This table contains calculated minimum direct gap and formation energy for 8 crystals that contain tantalum. Method: PBE. Code: GPAW.

```
crystal    structure  minimum direct gap (eV)  formation energy (eV/atom)
Ta3SbO10        Amm2                     3.13                      -2.355
Ba2TaAsS6        R-3                     0.95                      -1.174
K2TaNbO6       Fm-3m                     1.79                      -2.587
KYTaBiO6        P4mm                     2.25                      -2.349
TaPb2SbO6       Amm2                     1.50                      -1.665
TaBiO4         P-4m2                     1.41                      -1.934
Sc2TaNbO8         C2                     3.60                      -3.086
TaAlPb2O6     P4/mmm                     1.56                      -2.161
```

Of the crystals listed, Sc2TaNbO8 has the largest minimum direct gap (3.60 eV) and Ba2TaAsS6 the smallest (0.95 eV). Crystals with a larger minimum direct gap tend to have a lower formation energy. Counter to this, Ta3SbO10 combines a larger minimum direct gap than K2TaNbO6 (3.13 eV against 1.79 eV) with a higher formation energy (-2.355 eV/atom against -2.587 eV/atom).